Crystals of space group I-4m2, Fermi velocity and density of states near the Fermi level

Computed with PBE (Quantum ESPRESSO): Fermi velocity and density of states near the Fermi level for 12 crystals of space group I-4m2. The mean atomic mass needs no calculation, just the formula.

```json
[
  {"crystal": "Fe2CoNi", "mean atomic mass (u)": 57.33, "mean Fermi velocity (×10⁵ m/s)": 3.0, "DOS within 0.2 eV of the Fermi level (states/eV per atom)": 0.79},
  {"crystal": "NiPtSi", "mean atomic mass (u)": 93.95, "mean Fermi velocity (×10⁵ m/s)": 5.5, "DOS within 0.2 eV of the Fermi level (states/eV per atom)": 0.52},
  {"crystal": "GaPb", "mean atomic mass (u)": 138.46, "mean Fermi velocity (×10⁵ m/s)": 10.1, "DOS within 0.2 eV of the Fermi level (states/eV per atom)": 0.60},
  {"crystal": "SiGe", "mean atomic mass (u)": 50.36, "mean Fermi velocity (×10⁵ m/s)": 13.1, "DOS within 0.2 eV of the Fermi level (states/eV per atom)": 0.37},
  {"crystal": "GaSi", "mean atomic mass (u)": 48.90, "mean Fermi velocity (×10⁵ m/s)": 11.3, "DOS within 0.2 eV of the Fermi level (states/eV per atom)": 0.44},
  {"crystal": "MnFePd2", "mean atomic mass (u)": 80.91, "mean Fermi velocity (×10⁵ m/s)": 3.3, "DOS within 0.2 eV of the Fermi level (states/eV per atom)": 0.66},
  {"crystal": "SnSb", "mean atomic mass (u)": 120.23, "mean Fermi velocity (×10⁵ m/s)": 10.0, "DOS within 0.2 eV of the Fermi level (states/eV per atom)": 0.53},
  {"crystal": "AlNiCu", "mean atomic mass (u)": 49.74, "mean Fermi velocity (×10⁵ m/s)": 6.9, "DOS within 0.2 eV of the Fermi level (states/eV per atom)": 0.56},
  {"crystal": "GeSn", "mean atomic mass (u)": 95.67, "mean Fermi velocity (×10⁵ m/s)": 12.1, "DOS within 0.2 eV of the Fermi level (states/eV per atom)": 0.46},
  {"crystal": "SiSn", "mean atomic mass (u)": 73.40, "mean Fermi velocity (×10⁵ m/s)": 12.2, "DOS within 0.2 eV of the Fermi level (states/eV per atom)": 0.42},
  {"crystal": "AlNiAu", "mean atomic mass (u)": 94.21, "mean Fermi velocity (×10⁵ m/s)": 6.3, "DOS within 0.2 eV of the Fermi level (states/eV per atom)": 0.57},
  {"crystal": "GePb", "mean atomic mass (u)": 139.91, "mean Fermi velocity (×10⁵ m/s)": 11.2, "DOS within 0.2 eV of the Fermi level (states/eV per atom)": 0.55}
]
```

A higher density of states near the Fermi level usually goes with a lower Fermi velocity. Compare GaPb and NiPtSi: the density of states near the Fermi level of GaPb is higher (0.60 states/eV per atom against 0.52 states/eV per atom), while its Fermi velocity is higher (10.1 ×10⁵ m/s against 5.5 ×10⁵ m/s). The density of states near the Fermi level of AlNiCu and GePb is nearly the same, 0.56 states/eV per atom vs 0.55 states/eV per atom, while the Fermi velocity is 6.9 ×10⁵ m/s vs 11.2 ×10⁵ m/s. Averaged over the 4 crystals that contain nickel, the Fermi velocity is 5.4 ×10⁵ m/s, against 10.4 ×10⁵ m/s for the rest.